### Calculated density of states near the Fermi level and Fermi velocity of crystals with the Heusler structure

Listed here are 9 crystals with the Heusler structure with their density of states near the Fermi level and Fermi velocity. I obtained every value from MS2 calculations run in GPAW 26.7.0. The geometries come from a prior relaxation with PBEsol.

<table>
<tr><th>crystal</th><th>DOS within 0.2 eV of the Fermi level (states/eV per atom)</th><th>mean Fermi velocity (×10⁵ m/s)</th></tr>
<tr><td>MnGaCo2</td><td>0.43</td><td>2.8</td></tr>
<tr><td>GaPt2Re</td><td>1.10</td><td>3.0</td></tr>
<tr><td>TiAlNi2</td><td>0.80</td><td>3.2</td></tr>
<tr><td>AlNi2Ag</td><td>0.59</td><td>5.0</td></tr>
<tr><td>AlGaNi2</td><td>0.42</td><td>7.2</td></tr>
<tr><td>BeGaPt2</td><td>0.45</td><td>7.3</td></tr>
<tr><td>Au2PtSn</td><td>0.47</td><td>7.6</td></tr>
<tr><td>Au2PdSn</td><td>0.41</td><td>8.6</td></tr>
<tr><td>LiAg2Ge</td><td>0.24</td><td>10.7</td></tr>
</table>

At the top end of Fermi velocity is LiAg2Ge with 10.7 ×10⁵ m/s. At the bottom end is MnGaCo2 with 2.8 ×10⁵ m/s. Crystals with a higher Fermi velocity mostly have a lower density of states near the Fermi level. The tendency does not hold for AlNi2Ag and MnGaCo2. Although AlNi2Ag has the higher Fermi velocity, 5.0 ×10⁵ m/s compared with 2.8 ×10⁵ m/s, its density of states near the Fermi level of 0.59 states/eV per atom is higher than the 0.43 states/eV per atom of MnGaCo2.